Crystals of space group I4_1/a that contain oxygen and their isotopically pure lattice thermal conductivity at 300 K, minimum optical phonon frequency and band gap

We consider here 13 crystals of space group I4_1/a that contain oxygen, whose isotopically pure lattice thermal conductivity at 300 K, minimum optical phonon frequency and band gap were computed with r2SCAN in the unnamed code and are listed in the table that follows.

\begin{tabular}{lrrr}
\hline
crystal & lattice thermal conductivity at 300 K, single isotopes (W/(m K)) & min. optical phonon at Γ (cm⁻¹) & band gap (eV) \\
\hline
ZrGeO4 & 13.60 & 169.3 & 4.598 \\
HfGeO4 & 12.80 & 143.5 & 5.021 \\
YVO4 & 7.36 & 151.9 & 3.175 \\
LuVO4 & 6.19 & 113.8 & 2.942 \\
TiGeO4 & 5.49 & 137.8 & 3.077 \\
ScVO4 & 5.48 & 184.6 & 2.774 \\
SrMoO4 & 3.67 & 96.4 & 4.164 \\
CaMoO4 & 3.45 & 113.3 & 3.806 \\
SrWO4 & 3.14 & 75.0 & 4.966 \\
CaWO4 & 2.89 & 84.8 & 4.603 \\
BaMoO4 & 2.62 & 77.1 & 4.507 \\
BaWO4 & 2.48 & 62.2 & 5.253 \\
MoPbO4 & 1.31 & 60.3 & 3.009 \\
\hline
\end{tabular}

Of the crystals in the table, ScVO4 has the highest minimum optical phonon frequency, at 184.6 cm⁻¹, and MoPbO4 the lowest, at 60.3 cm⁻¹. On the whole, crystals with a higher minimum optical phonon frequency also have a higher isotopically pure lattice thermal conductivity at 300 K, though the tendency is not without exceptions.

Compare ScVO4 with HfGeO4: the minimum optical phonon frequency is higher for ScVO4 (184.6 cm⁻¹, against 143.5 cm⁻¹), whereas the isotopically pure lattice thermal conductivity at 300 K is lower (5.48 W/(m K), against 12.80 W/(m K)). If one separates the 3 crystals that contain tungsten from the others, the mean minimum optical phonon frequency is 74.0 cm⁻¹ in the first group and 124.8 cm⁻¹ in the second.